Here are the calculated minimum direct gap, ionisation energy, surface energy and electron affinity for 10 films with (001) faces that contain oxygen, obtained with PBEsol in the unnamed code.

| crystal | crystal structure | film | minimum direct gap (eV) | ionisation energy (eV) | surface energy (J/m²) | electron affinity (eV) |
|---|---|---|---|---|---|---|
| ZnGeO3(001) | Pnma | 10.0 Å | 1.518 | 7.1 | 1.30 | 5.7 |
| Ga2O3(001) | C2/m | 16.9 Å | 1.119 | 6.8 | 1.24 | 5.7 |
| NbGaO4(001) | P2/c | 7.4 Å | 2.630 | 6.8 | 1.38 | 4.2 |
| GaInO3(001) | C2/m | 17.7 Å | 0.634 | 6.5 | 1.45 | 5.9 |
| LiNbO3(001) | C2/c | 9.8 Å | 2.805 | 6.3 | 2.27 | 3.5 |
| Ag2SeO4(001) | Fddd | 15.7 Å | 0.446 | 6.2 | 0.35 | 5.8 |
| ZrO2(001) | Pnma | 4.8 Å | 3.389 | 6.0 | 0.84 | 2.6 |
| MgO(001) | rock salt | 12.6 Å | 3.709 | 5.3 | 1.02 | 1.6 |
| Li2O(001) | Pnma | 14.6 Å | 2.763 | 3.8 | 0.68 | 1.1 |
| BaO(001) | rock salt | 13.7 Å | 2.066 | 3.1 | 0.36 | 1.1 |

As a tendency, a larger electron affinity goes with a higher ionisation energy. Compare Ag2SeO4(001) with NbGaO4(001): electron affinity 5.8 eV against 4.2 eV, ionisation energy 6.2 eV against 6.8 eV. The electron affinity of Ag2SeO4(001) is larger, and still its ionisation energy is lower. GaInO3(001) is another exception. Its electron affinity is larger than that of ZnGeO3(001) (5.9 eV against 5.7 eV), yet its ionisation energy is lower (6.5 eV against 7.1 eV).